Crystals of space group C2: shear modulus, transverse speed of sound and mean nearest-neighbour distance

Values of shear modulus, transverse speed of sound and mean nearest-neighbour distance are given for 10 crystals of space group C2. All were calculated with PET-OMat-S in UPET.

| crystal | shear modulus (GPa) | transverse speed of sound (km/s) | mean nearest-neighbour distance (Å) |
|---|---|---|---|
| Zr2HfTiSi4Ge4 | 82 | 3.51 | 2.67 |
| Ta3Si5Ge | 124 | 3.65 | 2.59 |
| Ti2TaAl2W3 | 72 | 2.52 | 2.59 |
| VCoNi3Mo | 86 | 3.10 | 2.53 |
| Al2GaIn4B3Sb10 | 27 | 2.25 | 2.50 |
| Ga4Co6Ge3Sn | 51 | 2.49 | 2.43 |
| YScIn2N4 | 94 | 3.76 | 2.32 |
| Sc3Al2InN6 | 127 | 5.05 | 2.14 |
| Hf3GeO8 | 16 | 2.08 | 1.86 |
| ScGa2InB4N8 | 118 | 4.74 | 1.72 |

The transverse speed of sound is highest for Sc3Al2InN6 (5.05 km/s) and lowest for Hf3GeO8 (2.08 km/s). The table shows a tendency for the transverse speed of sound to be higher in crystals whose shear modulus is higher. An exception is Ta3Si5Ge: its shear modulus is higher than that of YScIn2N4 (124 GPa against 94 GPa), but its transverse speed of sound is lower (3.65 km/s against 3.76 km/s).